**Mean nearest-neighbour distance, density of states near the Fermi level, work function and surface energy of films with (100) faces from calculation**

The following table gives the mean nearest-neighbour distance, density of states near the Fermi level, work function and surface energy for 6 films with (100) faces. These values come from r2SCAN calculations carried out in the unnamed code.

| crystal | crystal structure | film | mean nearest-neighbour distance (Å) | DOS within 0.2 eV of the Fermi level (states/eV per atom) | work function (eV) | surface energy (J/m²) |
|---|---|---|---|---|---|---|
| LaRu2As2(100) | I4/mmm | 4.2 Å | 2.52 | 0.801 | 3.9 | 1.321 |
| Nb2V2CN3(100) | Imm2 | 5.7 Å | 2.00 | 0.644 | 4.1 | 2.986 |
| CaCo2Si2(100) | I4/mmm | 7.7 Å | 2.37 | 0.584 | 4.1 | 1.984 |
| Cu3SbTe4(100) | I-42m | 15.1 Å | 2.56 | 0.493 | 5.1 | 0.483 |
| In(100) | I4/mmm | 10.1 Å | 3.21 | 0.469 | 3.9 | 0.386 |
| Sr2FeCuSO3(100) | P4/nmm | 5.8 Å | 2.14 | 0.078 | 3.2 | 0.937 |

A higher surface energy is, in most cases, accompanied by a smaller mean nearest-neighbour distance. LaRu2As2(100) departs from this trend. Its surface energy is higher than that of Sr2FeCuSO3(100) (1.321 J/m² against 0.937 J/m²), yet its mean nearest-neighbour distance is larger (2.52 Å against 2.14 Å).